### Calculated change in volume per atom and distance to the site's neighbours of point defects in crystals that contain silicon

Below are 14 point defects in crystals that contain silicon. For each, the change in volume per atom and distance to the site's neighbours were calculated. The calculations used PET-OMAD-S in UPET.

| crystal | crystal structure | defect | change in volume (%) | mean distance to neighbours (Å) |
|---|---|---|---|---|
| Ti3SiC2 | P6_3/mmc | 25% N | -1.4 | 2.104 |
| WMoSi4 | P2 | Nb-doped, cell of 36 atoms | 0.6 | 2.631 |
| Co3NiSi4 | R3 | 6.25% Al | 0.5 | 2.550 |
| Si7Ge4Sn | Cm | 14.3% P | -0.6 | 2.361 |
| MoSiC2 | P6_3mc | 25% N | -3.6 | 1.914 |
| BaSi2 | Pnma | Rh-doped, cell of 24 atoms | -0.7 | 2.488 |
| LaIrSi3 | I4mm | 16.7% Al | 2.0 | 2.623 |
| Si5Ge2 | Imma | 25% C | -8.4 | 2.067 |
| Zr2TiPdSi4 | Pm | 25% Ge | 2.0 | 2.832 |
| CdSiP2 | I-42d | 10% Ga | -0.8 | 2.406 |
| WSiGe | I4mm | Bi-doped, cell of 27 atoms | 3.7 | 2.775 |
| SiGe3 | Cm | 3.7% Ga | -0.1 | 2.408 |
| Si4Ge3Sn4C5 | Pm | 20% P | 7.1 | 2.292 |
| ZrSiS | P4/nmm | Hf-doped, −2.4% biaxial strain in the (001) plane, cell of 24 atoms | -0.2 | 2.700 |

Where the distance to the site's neighbours is larger, the change in volume per atom is mostly larger too. Hf-doped ZrSiS and Si4Ge3Sn4C5 with 20% P break the tendency. With 2.700 Å, the distance to the site's neighbours of Hf-doped ZrSiS is larger than the 2.292 Å of Si4Ge3Sn4C5 with 20% P. Its change in volume per atom, -0.2 %, is smaller than the 7.1 % of Si4Ge3Sn4C5 with 20% P. Zr2TiPdSi4 with 25% Ge has the largest distance to the site's neighbours in the table, at 2.832 Å. MoSiC2 with 25% N has the smallest, at 1.914 Å. Of the crystals listed, 3 contain carbon. Their distance to the site's neighbours averages 2.103 Å, against 2.531 Å for the others.